The numbers below are calculated, not measured. They give net spin moment per atom, degree of spin polarisation near the Fermi level and density of states near the Fermi level for 10 crystals of four elements, from optB88-vdW runs in SIESTA 5.4.2.

| crystal | structure | net moment per atom (μB) | degree of spin polarisation (%) | DOS within 0.2 eV of the Fermi level (states/eV per atom) |
|---|---|---|---|---|
| Ni2SCl2O | Pmm2 | 0.063 | 32.6 | 0.49 |
| Ni2SBr2O | Pmm2 | 0.069 | 15.5 | 0.50 |
| Zn2CdCuO4 | Pm | 0.126 | 91.1 | 0.23 |
| VCrSe2S2 | P3m1 | 0.146 | 36.0 | 0.26 |
| ScV2IN2 | P-6m2 | 0.157 | 0.1 | 0.79 |
| NaNiCuS2 | P3m1 | 0.205 | 19.1 | 0.87 |
| CaRu2PbO6 | I-42m | 0.306 | 37.5 | 0.64 |
| BaCaRu2O6 | I-42m | 0.365 | 28.9 | 0.52 |
| YFe2ReSi2 | Cmmm | 0.541 | 28.2 | 0.88 |
| FeCoNiPt | Pmmm | 1.399 | 49.8 | 0.74 |

For net spin moment per atom, FeCoNiPt is at the top with 1.399 μB. Ni2SCl2O is at the bottom with 0.063 μB. Crystals with a larger net spin moment per atom mostly have a higher density of states near the Fermi level as well. It's a tendency, not a rule.

ScV2IN2 and BaCaRu2O6 are a counterexample. With 0.365 μB against 0.157 μB, BaCaRu2O6 has the larger net spin moment per atom. But its density of states near the Fermi level is lower: 0.52 states/eV per atom, against 0.79 states/eV per atom for ScV2IN2. Of these crystals, 4 contain sulfur. Their mean net spin moment per atom is 0.121 μB, against 0.482 μB for the rest.